### A table of volume per atom and density for crystals of space group P6_3/mmc

This table collects calculated volume per atom and density for 9 crystals of space group P6_3/mmc, obtained with PBEsol in GPAW 26.7.0.

| crystal | volume per atom (Å³) | density (g/cm³) |
|---|---|---|
| CuS | 16.5 | 4.81 |
| CuO | 12.4 | 5.31 |
| TiP | 15.0 | 4.35 |
| Ag3P | 17.0 | 8.63 |
| Ca2Si | 25.3 | 2.37 |
| NiPtGe | 13.2 | 13.66 |
| ZnSe | 22.1 | 5.42 |
| CuSe | 19.6 | 6.05 |
| SrAgAs | 24.2 | 6.20 |

The density ranges from 2.37 g/cm³ for Ca2Si to 13.66 g/cm³ for NiPtGe. No clear connection between the volume per atom and the density can be seen in this table. A crystal's density is its mean atomic mass over its volume per atom. For masses in u and volumes in Å³, the factor 1.6605 converts this ratio to g/cm³.